Overview of densities of states near the Fermi level in crystals of three elements

We ran PBEsol calculations in FLEUR MaX-R8.1 for 17 crystals of three elements, and the table shows the resulting densities of states near the Fermi level. Before these calculations, the crystal structures had been relaxed with PBE. Keep in mind that the mean atomic mass comes from the chemical formula, not from the calculations.

| crystal | structure | DOS within 0.2 eV of the Fermi level (states/eV per atom) | mean atomic mass (u) |
|---|---|---|---|
| LaNi3Pb2 | P6/mmm | 1.137 | 121.6 |
| ZrHfMn | Imma | 0.956 | 108.2 |
| Fe2Co2N | P4/mmm | 0.913 | 48.7 |
| YNi2Ge2 | I4/mmm | 0.677 | 70.3 |
| SrEu3O4 | Pm-3m | 0.570 | 75.9 |
| InNi2Sb | Pmma | 0.467 | 88.5 |
| TlPt5Pb | P4/mmm | 0.459 | 198.1 |
| Nb2GaC | P6_3/mmc | 0.438 | 66.9 |
| TiGa5Co | P4/mmm | 0.422 | 65.1 |
| Mg2ZnPt3 | R-3m | 0.419 | 116.5 |
| CsHg4As3 | P4/mmm | 0.367 | 145.0 |
| CuAg2Sn | P3m1 | 0.310 | 99.5 |
| ZrHfN2 | P4/mmm | 0.309 | 74.4 |
| ZrTiSi2 | Pmc2_1 | 0.306 | 48.8 |
| LuGa5Co | P4/mmm | 0.301 | 83.2 |
| Nb3MoN4 | P-6m2 | 0.277 | 53.8 |
| BaCuP | P6_3/mmc | 0.152 | 77.3 |

If you compare density of states near the Fermi level with mean atomic mass row by row, no consistent trend shows up. With a density of states near the Fermi level of 0.467 states/eV per atom for InNi2Sb and 0.459 states/eV per atom for TlPt5Pb, the two are almost equal in density of states near the Fermi level. Their mean atomic mass values, 88.5 u and 198.1 u, are not.